Formation energy, density and band gap of crystals that contain selenium from calculation

Covered here: 11 crystals that contain selenium, each with its formation energy, density and band gap as calculated by PBEsol in the unnamed plane-wave code.

| crystal | formation energy (eV/atom) | density (g/cm³) | band gap (eV) |
|---|---|---|---|
| Mg3Zn2CdSe3S3 (P31m) | -1.0171 | 3.84 | 1.7 |
| Mg2TeSe (P-6m2) | -1.0129 | 4.60 | 1.1 |
| MgCd2Se3 (P3m1) | -0.7813 | 4.90 | 0.9 |
| Zn8Se3S5 (P3m1) | -0.7578 | 4.69 | 1.4 |
| Ta4GaTe4Se4 (F-43m) | -0.5937 | 8.45 | 0.0 |
| ZnCd3Se4 (P3m1) | -0.5731 | 5.60 | 0.6 |
| Zn4Cd8Te4Se5S3 (P1) | -0.5216 | 5.53 | 0.6 |
| MgAg2GeSe2S2 (Fmm2) | -0.4671 | 4.73 | 0.3 |
| CdSnSe2 (P4/mmm) | -0.4555 | 6.68 | 0.0 |
| Ni3Cu3SeS5 (P3m1) | -0.2398 | 5.34 | 0.0 |
| Cu8SeSO2 (F-43m) | -0.1443 | 5.55 | 1.2 |

Similar density need not mean similar band gap: Zn8Se3S5 (4.69 g/cm³, 1.4 eV) and MgAg2GeSe2S2 (4.73 g/cm³, 0.3 eV) show this. Sorting by density shows a tendency: the higher the density, the smaller the band gap, with some departures.

For Cu8SeSO2 (density 5.55 g/cm³, band gap 1.2 eV) and MgAg2GeSe2S2 (density 4.73 g/cm³, band gap 0.3 eV), the tendency fails: the higher density belongs to Cu8SeSO2, yet its band gap is larger. Of the entries, 4 contain zinc. Their mean band gap is 1.1 eV, against 0.5 eV for the remainder.